**On the density of states near the Fermi level and change in volume per atom of point defects in crystals that contain strontium**

Calculations with PBEsol in VASP were made for 15 point defects in crystals that contain strontium, and the density of states near the Fermi level and change in volume per atom obtained from them are listed below.

```
crystal,crystal structure,defect,DOS within 0.4 eV of the Fermi level (states/eV per atom),change in volume (%)
SrAg2Si2,I4/mmm,10% Cu,0.30,-1.3
SrSi2,I4_1/amd,"Ba-doped, cell of 30 atoms",0.30,1.1
SrAl4,I4/mmm,5% Ge,0.32,-0.3
SrLaCuO4,I4mm,12.5% N,0.35,0.0
SrAl2GaAs,P3m1,"Cd-doped, cell of 30 atoms",0.30,1.3
SrAl2,cubic Laves,25% Ba,0.52,1.6
SrIrP,P2_13,25% As,0.25,2.4
Sr2HfCrO6,Fm-3m,"Rh-doped, cell of 40 atoms",0.31,0.8
SrPd5,P6/mmm,25% La,0.81,-0.2
SrAuSi3,I4mm,"Ag-doped, cell of 25 atoms",0.27,0.2
SrPtSi,P2_13,"Ba-doped, cell of 24 atoms",0.25,1.1
SrFeO2,P4/mmm,"Ga-doped, cell of 32 atoms",0.40,1.0
Sr2TiNbO6,I4/m,"Ba-doped, cell of 30 atoms",0.21,1.1
SrInCdSb2,P3m1,16.7% Sn,0.27,-0.5
SrCo2P2,I4/mmm,25% Sb,0.72,8.6
```

The values of the density of states near the Fermi level were scattered without a clear pattern when set against the change in volume per atom. The values of the change in volume per atom spanned the range between SrAg2Si2 with 10% Cu, with -1.3 %, and SrCo2P2 with 25% Sb, with 8.6 %.